The maximum gap near the Fermi level and outward shift of the neighbours below were calculated for 8 point defects in crystals that contain cadmium with LDA, using the unnamed code.

\begin{tabular}{lrrrr}
\hline
crystal & crystal structure & defect & max. gap near the Fermi level (eV) & mean outward shift of neighbours (Å) \\
\hline
Be5CdO6 & Cm & Be vacancy (site 3 of 5), cell of 35 atoms & 2.9 & 0.32 \\
MgCdS2 & P3m1 & S vacancy (next to 1 Cd and 3 Mg), cell of 35 atoms & 1.9 & -0.25 \\
YInCdO4 & R3m & In vacancy, cell of 27 atoms & 1.4 & 0.34 \\
Zn3BeCd4Te8 & Pm & Cd vacancy (site 4 of 4), cell of 31 atoms & 1.0 & -0.29 \\
Cd2HgSeS2 & Cm & S vacancy (next to 3 Cd and 1 Hg), cell of 35 atoms & 1.0 & -0.35 \\
ZnCd3Te4 & P-43m & Cd-on-Zn antisite, cell of 32 atoms & 0.7 & 0.15 \\
Mg3Cd5Te6Se2 & R3m & Mg-on-Cd antisite (site 2 of 5), cell of 48 atoms & 0.6 & -0.02 \\
Zn2CdHg2Te5 & Cm & Zn vacancy (site 1 of 2), cell of 29 atoms & 0.3 & -0.19 \\
\hline
\end{tabular}

Of all entries, the In vacancy in YInCdO4 has the largest outward shift of the neighbours (0.34 Å) and the S vacancy in Cd2HgSeS2 the smallest (-0.35 Å). Here outward shift of the neighbours says little about maximum gap near the Fermi level.